Calculations with WC in FLEUR were carried out for 12 crystals that contain niobium. The table gives the resulting minimum direct gaps. Prior to these calculations, all structures were relaxed with r2SCAN. The mean atomic mass listed in the table is not a result of the calculations but follows directly from the chemical formula.

```json
[
  {"crystal": "LiNbO3", "structure": "R-3", "minimum direct gap (eV)": 3.97, "mean atomic mass (u)": 29.6},
  {"crystal": "KNbO3", "structure": "R3m", "minimum direct gap (eV)": 3.21, "mean atomic mass (u)": 36.0},
  {"crystal": "Ba3MgNb2O9", "structure": "P-3m1", "minimum direct gap (eV)": 3.04, "mean atomic mass (u)": 51.1},
  {"crystal": "Nb2O5", "structure": "P2/m", "minimum direct gap (eV)": 2.45, "mean atomic mass (u)": 38.0},
  {"crystal": "BaNaTiNbO6", "structure": "F-43m", "minimum direct gap (eV)": 1.65, "mean atomic mass (u)": 39.7},
  {"crystal": "KBaTiNbO6", "structure": "F-43m", "minimum direct gap (eV)": 1.61, "mean atomic mass (u)": 41.3},
  {"crystal": "NbFeBi", "structure": "half-Heusler", "minimum direct gap (eV)": 1.27, "mean atomic mass (u)": 119.2},
  {"crystal": "NbFeP", "structure": "half-Heusler", "minimum direct gap (eV)": 1.25, "mean atomic mass (u)": 59.9},
  {"crystal": "NbFeSb", "structure": "half-Heusler", "minimum direct gap (eV)": 1.19, "mean atomic mass (u)": 90.2},
  {"crystal": "NbCoSi", "structure": "half-Heusler", "minimum direct gap (eV)": 1.15, "mean atomic mass (u)": 60.0},
  {"crystal": "YNbNi2Sn2", "structure": "R3m", "minimum direct gap (eV)": 0.81, "mean atomic mass (u)": 89.4},
  {"crystal": "NbInCS", "structure": "R3m", "minimum direct gap (eV)": 0.71, "mean atomic mass (u)": 62.9}
]
```

Of the crystals in the table, LiNbO3 has the largest minimum direct gap at 3.97 eV, and NbInCS the smallest at 0.71 eV. A larger minimum direct gap mostly goes together with a lower mean atomic mass in this table.

One departure from the trend concerns NbFeBi and NbCoSi. With a minimum direct gap of 1.27 eV, NbFeBi lies above NbCoSi at 1.15 eV, but its mean atomic mass, 119.2 u, is higher than that of NbCoSi, 60.0 u. The comparison of Ba3MgNb2O9 with BaNaTiNbO6 gives a further counterexample. Here Ba3MgNb2O9 has the larger minimum direct gap (3.04 eV versus 1.65 eV), and its mean atomic mass, at 51.1 u, is nevertheless higher than the value of 39.7 u for BaNaTiNbO6.